Computed values of density of states near the Fermi level and Fermi velocity, crystals of the Cu3Au type

This table holds the calculated density of states near the Fermi level and Fermi velocity of 12 crystals of the Cu3Au type. The calculations were done in FLEUR MaX-R8.1 at the PW91 level. For the geometry, we used structures that had already been relaxed with PBEsol. No calculation is involved in the mean atomic mass. It is fixed by the formula.

```
crystal  mean atomic mass (u)  DOS within 0.2 eV of the Fermi level (states/eV per atom)  mean Fermi velocity (×10⁵ m/s)
Ag3Sb                   111.3                                                        0.3                            10.6
Pt3Sn                   176.0                                                        0.3                             3.2
GaFe3                    59.3                                                        0.5                             2.7
AgMo3                    98.9                                                        0.6                             6.4
Fe3Ge                    60.0                                                        0.7                             2.5
TaCo3                    89.4                                                        0.9                             2.7
IrRu3                   123.9                                                        0.9                             6.7
Mn3Ge                    59.4                                                        1.1                             1.9
Ta3Ag                   162.7                                                        1.2                             3.8
PdRu3                   102.4                                                        1.2                             5.2
Sc3Zn                    50.1                                                        1.4                             1.8
AgRu3                   102.8                                                        1.4                             3.5
```

On the whole, a higher mean atomic mass tends to come with a higher Fermi velocity. An exception: Pt3Sn has a mean atomic mass of 176.0 u and AgMo3 one of 98.9 u, so the mean atomic mass of Pt3Sn is higher. Even so, the Fermi velocity of Pt3Sn (3.2 ×10⁵ m/s) is lower than that of AgMo3 (6.4 ×10⁵ m/s). A further case that runs against the tendency: Ta3Ag has a higher mean atomic mass than Ag3Sb (162.7 u and 111.3 u), and still its Fermi velocity is lower, at 3.8 ×10⁵ m/s compared with 10.6 ×10⁵ m/s for Ag3Sb. Splitting the table helps here: the 4 crystals that contain silver have an average Fermi velocity of 6.1 ×10⁵ m/s, the other crystals one of 3.3 ×10⁵ m/s. Of all crystals here, Sc3Zn comes out with the lowest Fermi velocity, 1.8 ×10⁵ m/s. At the other end is Ag3Sb, with 10.6 ×10⁵ m/s.